For 20 zinc vacancies, I ran PBE calculations in Quantum ESPRESSO and collected the defect formation energy, maximum shift of a host atom and outward shift of the neighbours in the table below.

| crystal | crystal structure | defect | defect formation energy (eV) | max. shift of a host atom (Å) | mean outward shift of neighbours (Å) |
|---|---|---|---|---|---|
| MgZnO2 | Cm | Zn vacancy (site 2 of 3), cell of 35 atoms | 5.618 | 0.377 | 0.3 |
| MgZn5O6 | P3m1 | Zn vacancy (site 3 of 5), cell of 35 atoms | 5.355 | 0.371 | 0.3 |
| MgZn7O8 | P3m1 | Zn vacancy (site 4 of 7), cell of 47 atoms | 5.269 | 0.252 | 0.2 |
| MgZn3O4 | Pm | Zn vacancy (site 3 of 3), cell of 31 atoms | 5.560 | 0.243 | 0.2 |
| Zn3CdO4 | P3m1 | Zn vacancy (site 1 of 3), cell of 31 atoms | 5.076 | 0.231 | 0.2 |
| ZnO | R3m | Zn vacancy, +1% biaxial strain in the (111) plane, cell of 31 atoms | 2.428 | 0.227 | 0.2 |
| ZnTe | wurtzite | Zn vacancy, cell of 35 atoms | 2.221 | 0.209 | -0.2 |
| Zn3Te2Se | Cmc2_1 | Zn vacancy (site 1 of 3), cell of 23 atoms | 2.268 | 0.201 | -0.2 |
| Zn6Te2Se3S | P3m1 | Zn vacancy (site 5 of 6), cell of 35 atoms | 2.852 | 0.190 | 0.1 |
| ZnCdSeS | Pmm2 | Zn vacancy, cell of 31 atoms | 3.560 | 0.168 | 0.0 |
| ZnCdHgS3 | P3m1 | Zn vacancy, cell of 23 atoms | 3.662 | 0.168 | 0.0 |
| ZnCdTeSe | Cm | Zn vacancy, +2.25% biaxial strain in the (11-20) plane, cell of 31 atoms | 2.651 | 0.150 | -0.1 |
| Zn2SeS | P3m1 | Zn vacancy (next to 1 S and 3 Se), cell of 35 atoms | 3.209 | 0.147 | -0.1 |
| Zn5Cd | P-6m2 | Zn vacancy (site 3 of 3), cell of 23 atoms | 0.176 | 0.143 | -0.1 |
| Zn2Al3GaO8 | R-3m | Zn vacancy, cell of 27 atoms | 6.090 | 0.111 | 0.1 |
| Zn4SeS3 | P3m1 | Zn vacancy (site 4 of 4), cell of 31 atoms | 3.862 | 0.099 | 0.0 |
| Mg3ZnO4 | R-3m | Zn vacancy, cell of 31 atoms | 5.166 | 0.098 | 0.1 |
| Zn2CdS3 | P3m1 | Zn vacancy (site 2 of 4), cell of 35 atoms | 4.151 | 0.089 | 0.0 |
| Ti2Zn | I4/mmm | Zn vacancy, cell of 26 atoms | 1.614 | 0.082 | 0.0 |
| ZnS | I-4m2 | Zn vacancy, −1.2% biaxial strain in the (001) plane, cell of 31 atoms | 2.417 | 0.079 | -0.1 |

Of all entries, the Zn vacancy in Zn2Al3GaO8 has the highest defect formation energy (6.090 eV), while the defect formation energy of the Zn vacancy in Zn5Cd is lowest (0.176 eV). There is a tendency for the defect formation energy to be higher where the outward shift of the neighbours is larger. An exception to this is the Zn vacancy in ZnO compared with the Zn vacancy in Zn2CdS3. Its outward shift of the neighbours is larger (0.2 Å against 0.0 Å), and still its defect formation energy (2.428 eV) is lower than that of the Zn vacancy in Zn2CdS3 (4.151 eV). All defects here are neutral. Their energies refer to atoms exchanged with the pure elements.